### Formation energies of crystals of two elements: calculated values

For 13 crystals of two elements I computed the formation energies with PBEsol in GPAW. The table gives the results. The mean atomic mass requires no calculation beyond the formula itself.

| crystal | structure | formation energy (eV/atom) | mean atomic mass (u) |
|---|---|---|---|
| TiSb2 | I4/mcm | -0.47 | 97.1 |
| Al2Co | Fddd | -0.44 | 37.6 |
| Pd3Si2 | P-6m2 | -0.42 | 75.1 |
| WS3 | P4/ncc | -0.35 | 70.0 |
| NiSn4 | Ccce | -0.16 | 106.7 |
| NiAs2 | C2/c | -0.16 | 69.5 |
| CaAg5 | P6/mmm | -0.16 | 96.6 |
| LiAg2 | P6/mmm | -0.06 | 74.2 |
| Ag3Sn | Pmmn | -0.05 | 110.6 |
| GaSn4 | Ccce | 0.04 | 108.9 |
| MnZn3 | Cmmm | 0.06 | 62.8 |
| Co9Cu5 | Amm2 | 0.12 | 60.6 |
| Si5Pb | C2/m | 0.18 | 57.9 |

The formation energy ranges from -0.47 eV/atom for TiSb2 to 0.18 eV/atom for Si5Pb. The formation energy and the mean atomic mass do not appear to be related in any clear way here.